Crystals that contain oxygen: band gaps on the k-point mesh

We ran r2SCAN calculations in VASP for 6 crystals that contain oxygen. The table shows the resulting band gaps on the k-point mesh. All calculations start from structures relaxed with PBE+U. A gap below 0.1 eV counts as zero. Mean atomic masses were not calculated. They were taken from the formulas.

| crystal | structure | mean atomic mass (u) | gap on the k-point mesh (eV) |
|---|---|---|---|
| RbVGe3O8 | Cm | 37 | 0.95 |
| HfMn2O4 | P4_122 | 50 | 1.96 |
| V2PbO4 | Cmmm | 53 | 0.00 |
| TmCrO3 | Pnma | 54 | 2.46 |
| Cs2Co2O3 | Pnma | 62 | 1.25 |
| Cs4NiO3 | P-1 | 80 | 0.94 |

Knowing the mean atomic mass tells little about the band gap on the k-point mesh here. The band gap on the k-point mesh ranges from 0.00 eV for V2PbO4 to 2.46 eV for TmCrO3. Compare V2PbO4 and TmCrO3. The mean atomic mass is almost equal (53 u and 54 u). The band gap on the k-point mesh is clearly different (0.00 eV and 2.46 eV).